Density, shear modulus and minimum optical phonon frequency across a set of crystals that contain iridium

For this exercise we calculated the density, shear modulus and minimum optical phonon frequency of 11 crystals that contain iridium with MACE-MPA-0, using MACE, and collected the results in the table.

```
crystal,density (g/cm³),shear modulus (GPa),min. optical phonon at Γ (cm⁻¹)
Al4Ni2PtIr (Pmm2),9.665,52,59.3
Pd2PtIrGe4 (Pm),11.275,48,64.9
NiIrGe (Amm2),13.187,50,67.0
Pt3IrSi4 (I4mm),12.880,68,67.1
TaIr2Mo (P4/mmm),17.727,136,67.4
CoIrGe2 (P2_1),11.864,54,72.2
PdIr3SiGe3 (Pm),12.281,68,73.9
NiPd2IrGe4 (Pm),9.993,48,75.0
NbCo3Ir3Mo (Pm),14.507,131,88.2
Ni3IrSiGe3 (Pm),9.161,61,92.3
Co5IrW2 (Amm2),14.542,148,104.2
```

Crystals with a higher shear modulus mostly have a higher density as well, although this is a tendency rather than a strict rule. The tendency does not hold for Ni3IrSiGe3 and Pd2PtIrGe4. The shear modulus of Ni3IrSiGe3 is higher, 61 GPa against 48 GPa, but its density, 9.161 g/cm³, is lower than that of Pd2PtIrGe4, 11.275 g/cm³.

A second exception is CoIrGe2 compared with NiIrGe: the shear modulus of CoIrGe2 is higher (54 GPa against 50 GPa), yet its density is lower (11.864 g/cm³ against 13.187 g/cm³). Split the table into the 6 crystals that contain germanium and the rest. The mean shear modulus is 55 GPa in the first group and 107 GPa in the second.